Computed formation energy, mean nearest-neighbour distance and degree of spin polarisation near the Fermi level for a set of crystals that contain aluminium

We begin with a table of 6 crystals that contain aluminium and their formation energy, mean nearest-neighbour distance and degree of spin polarisation near the Fermi level. The values come from calculations with PBEsol, carried out in Quantum ESPRESSO 7.5. The mean atomic mass follows from the formula alone, so it is not among the calculated results.

```
crystal           mean atomic mass (u)  formation energy (eV/atom)  mean nearest-neighbour distance (Å)  degree of spin polarisation (%)
TiAlInP3 (P3m1)                   47.1                      -0.334                                2.408                            42.94
AlNi6Au (P4/mmm)                  72.0                      -0.158                                2.491                            46.78
TiAlO3 (R3c)                      24.6                      -2.926                                1.900                            99.54
Al2Co2Ag (R-3m)                   55.9                      -0.016                                2.502                            53.63
Al3Co2 (R-3m)                     39.8                      -0.201                                2.436                            21.81
VAlS3 (R32)                       34.8                      -0.991                                2.378                            99.16
```

Every crystal holds the same place whether we sort by mean nearest-neighbour distance or by formation energy. Of all the crystals listed, Al2Co2Ag has the largest mean nearest-neighbour distance, at 2.502 Å. The smallest mean nearest-neighbour distance belongs to TiAlO3, at 1.900 Å.